We calculated the elastic constant C33 and lattice parameter c of 9 crystals with the hcp structure with PET-OMAD-S, using UPET, and the results are listed below.

| crystal | C33 (GPa) | c (Å) |
|---|---|---|
| Ru | 636 | 4.244 |
| Tc | 464 | 4.361 |
| Re | 502 | 4.442 |
| Pd | 285 | 4.559 |
| Ag | 183 | 4.720 |
| Hf | 176 | 4.987 |
| Zr | 156 | 5.111 |
| Mg | 68 | 5.152 |
| Lu | 98 | 5.447 |

Among these crystals, Ru has the highest elastic constant C33 (636 GPa) and Mg the lowest (68 GPa). If you compare pairs of crystals, the one with the higher elastic constant C33 mostly has the smaller lattice parameter c. The tendency does not hold for Re and Tc. The elastic constant C33 of Re is 502 GPa and that of Tc is 464 GPa, but the lattice parameter c of Re (4.442 Å) is larger than that of Tc (4.361 Å).